With PBE+U in VASP, we calculate the maximum atomic spin moment and volume per atom of 8 crystals of space group Cmce and list them below.

| crystal | max. spin moment of an atom (μB) | volume per atom (Å³) |
|---|---|---|
| V2Fe3O8 | 3.73 | 12.04 |
| Mg2FeMo2O8 | 3.70 | 12.35 |
| Ba4Co2O7 | 2.88 | 16.73 |
| KBaNiO3 | 1.97 | 17.76 |
| KBaFeO3 | 4.10 | 18.52 |
| RbBaFeO3 | 4.10 | 19.11 |
| RbBaMnO3 | 3.82 | 19.21 |
| CsBaFeO3 | 4.11 | 19.96 |

Crystals with a larger maximum atomic spin moment mostly have a larger volume per atom as well. The tendency fails for V2Fe3O8 against KBaNiO3: the maximum atomic spin moment of V2Fe3O8 is larger (3.73 μB versus 1.97 μB), and still its volume per atom is smaller (12.04 Å³ versus 17.76 Å³).